## Point defects in crystals that contain niobium, calculated change in volume per atom and distance to the site's neighbours

Calculated change in volume per atom and distance to the site's neighbours for 11 point defects in crystals that contain niobium. Method PBE, program Quantum ESPRESSO.

```
crystal,crystal structure,defect,change in volume (%),mean distance to neighbours (Å)
Nb3Pb,Pm-3n,25% In,-0.65,2.97
Nb5Ge3,I4/mcm,16.7% Bi,4.53,2.84
Nb2WMo,P2/m,12.5% Sc,0.75,2.84
Nb,bcc,3.12% V,-0.80,2.82
Nb6AsP5,Cm,"Zr-doped, cell of 36 atoms",0.84,2.62
NbRuB,P-62m,16.7% S,2.78,2.56
Y2TaNbO8,C2,"La-doped, cell of 24 atoms",3.13,2.48
NbC,I4/mmm,"N-doped, +1.6% biaxial strain in the (001) plane, cell of 32 atoms",-0.01,2.33
NbWCN,P3m1,"Hf-doped, cell of 36 atoms",0.86,2.25
Nb2AlC,R-3m,"B-doped, cell of 28 atoms",0.50,2.21
Ta2NbVC2,P3m1,16.7% Ti,0.54,2.15
```

Checked distance to the site's neighbours against change in volume per atom: no clear connection in these data. Nb5Ge3 with 16.7% Bi and Nb with 3.12% V: nearly equal distance to the site's neighbours (2.84 Å, 2.82 Å), clearly different change in volume per atom (4.53 %, -0.80 %).